Crystals that contain aluminium: formation energy and effective electron mass

The table gives formation energy and effective electron mass of 8 crystals that contain aluminium. These are calculated values, obtained with PBEsol in VASP.

```
crystal       structure  formation energy (eV/atom)  electron mass (mₑ)
AlGa2N3              Cm                       -0.91               0.218
LaYAl2O6           P3m1                       -2.88               0.413
Al3PN2           Cmc2_1                       -1.08               0.377
Al5In3P8           P3m1                       -0.41               0.390
MgAlGa3CdO8         R3m                       -2.18               0.261
ScAlCd4O7      P6_3/mmc                       -1.85               0.176
Y2ScAl8InN12         Cm                       -1.42               0.357
ScAl5In2N8         P2/m                       -0.99               0.499
```

The formation energy of Al5In3P8 is the highest in the set (-0.41 eV/atom). The formation energy of LaYAl2O6 is the lowest (-2.88 eV/atom). There is no clear trend between the effective electron mass and the formation energy here. Mean formation energy: -2.30 eV/atom for the 3 crystals that contain oxygen, -0.96 eV/atom for the rest.